Distance to the site's neighbours and change in volume per atom of calcium-doped crystals

The table below lists the distance to the site's neighbours and change in volume per atom of 6 calcium-doped crystals, calculated with CHGNet 0.3.0 in the chgnet package.

| crystal | crystal structure | defect | mean distance to neighbours (Å) | change in volume (%) |
|---|---|---|---|---|
| BaCl2 | fluorite | Ca-doped, cell of 24 atoms | 3.0350 | -2.978 |
| BaFe2As2 | I4/mmm | Ca-doped, cell of 25 atoms | 3.6949 | -2.021 |
| K2NiO2 | I4/mmm | Ca-doped, −1% biaxial strain in the (001) plane, cell of 25 atoms | 2.3983 | -1.996 |
| KLaTi2O6 | P4/mmm | Ca-doped, cell of 40 atoms | 2.7874 | -0.345 |
| Na6S2ClO8F | Fm-3m | Ca-doped, cell of 36 atoms | 2.3808 | 1.090 |
| YTaO4 | C2/c | Ca-doped, cell of 24 atoms | 2.4524 | 1.308 |

The distance to the site's neighbours ranges from 2.3808 Å for Ca-doped Na6S2ClO8F to 3.6949 Å for Ca-doped BaFe2As2. If the crystals are compared in pairs, the one with the larger change in volume per atom usually has the smaller distance to the site's neighbours. The trend does not hold everywhere. Compare Ca-doped BaFe2As2 and Ca-doped BaCl2, with a change in volume per atom of -2.021 % and -2.978 % respectively. Although Ca-doped BaFe2As2 has the larger change in volume per atom, its distance to the site's neighbours of 3.6949 Å is larger than the 3.0350 Å found for Ca-doped BaCl2. A similar change in volume per atom does not imply a similar distance to the site's neighbours. For Ca-doped BaFe2As2 and Ca-doped K2NiO2 the changes in volume per atom are -2.021 % and -1.996 %, whereas the distances to the site's neighbours are 3.6949 Å and 2.3983 Å.